This page gives calculated density and lattice parameter a for 7 crystals with the rock-salt structure. The calculations were done in VASP at the mBEEF level. Unlike the other columns, the mean atomic mass needs no calculation beyond the formula.

```
crystal,mean atomic mass (u),density (g/cm³),a (Å)
AlN,20.49,4.190,4.0203
ZrN,52.62,7.321,4.5705
ZrC,51.62,6.625,4.6951
TaP,105.96,11.239,5.0032
ZnSe,72.18,6.225,5.3605
CdS,72.23,5.809,5.4871
HgSe,139.78,9.827,5.7383
```

- The largest lattice parameter a in the table belongs to HgSe (5.7383 Å), the smallest lattice parameter a to AlN (4.0203 Å).
- There is a rough trend that the lattice parameter a is larger where the mean atomic mass is higher.
- The trend breaks for ZrN and ZrC. ZrN has a mean atomic mass of 52.62 u and ZrC one of 51.62 u, yet the lattice parameter a is 4.5705 Å for ZrN and 4.6951 Å for ZrC, so smaller for ZrN.